The following table contains the density and mean nearest-neighbour distance of 15 crystals of space group Cm that contain sulfur. These values were obtained by calculation with PET-OMat-S, run in UPET 0.3.1. The column of mean atomic mass followed from the formula alone and was not part of the calculated results.

| crystal | density (g/cm³) | mean nearest-neighbour distance (Å) | mean atomic mass (u) |
|---|---|---|---|
| Nb2B2SO7 | 4.635 | 1.61 | 29 |
| LiCo2S2O2 | 4.226 | 2.00 | 32 |
| LaTa2AlS8 | 4.488 | 2.34 | 65 |
| AlGa2InS6 | 3.772 | 2.34 | 47 |
| Zn4Be2Te2Se3S | 4.876 | 2.37 | 67 |
| Zn4TeSeS2 | 4.762 | 2.42 | 67 |
| MgZnCd2S4 | 3.854 | 2.44 | 55 |
| Mg5Se2S3 | 2.539 | 2.49 | 38 |
| Ge7Te3Se3S | 5.402 | 2.63 | 83 |
| Ga2In2Te5S | 5.066 | 2.63 | 104 |
| Cd4Se3S | 5.154 | 2.63 | 90 |
| Cd4TeSeS2 | 5.073 | 2.63 | 90 |
| Hg4TeSeS2 | 7.340 | 2.65 | 134 |
| SnSeS | 4.882 | 2.65 | 77 |
| Pb7Te3Se3S | 7.779 | 3.05 | 150 |

Of the crystals in the table, Pb7Te3Se3S had the highest density, at 7.779 g/cm³, and Mg5Se2S3 the lowest, at 2.539 g/cm³. A higher mean atomic mass was usually found in the crystals whose density was higher. One exception was Nb2B2SO7, whose density of 4.635 g/cm³ was higher than the 3.772 g/cm³ of AlGa2InS6, while its mean atomic mass, 29 u, was lower than that of AlGa2InS6, 47 u. Despite its heavier atoms, AlGa2InS6 had a lower density than Nb2B2SO7. This followed entirely from the space they occupied: the volume per atom was 20.85 Å³ for AlGa2InS6 and 10.49 Å³ for Nb2B2SO7. Another such case was found for Ge7Te3Se3S and Ga2In2Te5S. Of the two, Ge7Te3Se3S had the higher density, at 5.402 g/cm³ compared with 5.066 g/cm³ for Ga2In2Te5S, but its mean atomic mass was lower, at 83 u against 104 u. The heavier atoms of Ga2In2Te5S did not make it denser than Ge7Te3Se3S, because its volume per atom of 34.06 Å³ exceeded the 25.48 Å³ of Ge7Te3Se3S by enough to outweigh the extra mass.